### Calculated distance to the site's neighbours and change in volume per atom for indium-doped crystals that contain oxygen

The distance to the site's neighbours and change in volume per atom of 9 indium-doped crystals that contain oxygen follow. They were calculated with UPET, using PET-OMat-S.

\begin{tabular}{lrrrr}
\hline
crystal & crystal structure & defect & mean distance to neighbours (Å) & change in volume (\%) \\
\hline
WSnO5 & C2 & In-doped, cell of 28 atoms & 2.1736 & 1.4 \\
Zn5CdO6 & Pmm2 & In-doped, cell of 24 atoms & 2.1230 & 3.3 \\
MgGeO3 & R-3 & In-doped, cell of 40 atoms & 2.1858 & 1.4 \\
Mg3B2O6 & Pnnm & In-doped, cell of 44 atoms & 2.2095 & 1.8 \\
Ba2IrO4 & I4/mmm & In-doped, cell of 35 atoms & 2.1727 & 2.1 \\
Ag2O3 & Fdd2 & In-doped, cell of 30 atoms & 2.1799 & 0.4 \\
SrTiO3 & Amm2 & In-doped, cell of 30 atoms & 2.1297 & 3.3 \\
MgZn5O6 & R3 & In-doped, cell of 24 atoms & 2.1455 & 3.7 \\
SiGeO4 & I-4 & In-doped, cell of 30 atoms & 2.0478 & 4.7 \\
\hline
\end{tabular}

There is a negative tendency. Where the change in volume per atom is larger, the distance to the site's neighbours is mostly smaller. Compare In-doped Mg3B2O6 and In-doped Ag2O3. The change in volume per atom of In-doped Mg3B2O6 is larger: 1.8 % against 0.4 %. But its distance to the site's neighbours is larger: 2.2095 Å against 2.1799 Å.

In-doped Mg3B2O6 has the largest distance to the site's neighbours in the table, 2.2095 Å. In-doped SiGeO4 has the smallest distance to the site's neighbours, 2.0478 Å. The mean distance to the site's neighbours is 2.1803 Å for the 3 crystals that contain magnesium, and 2.1378 Å for the rest.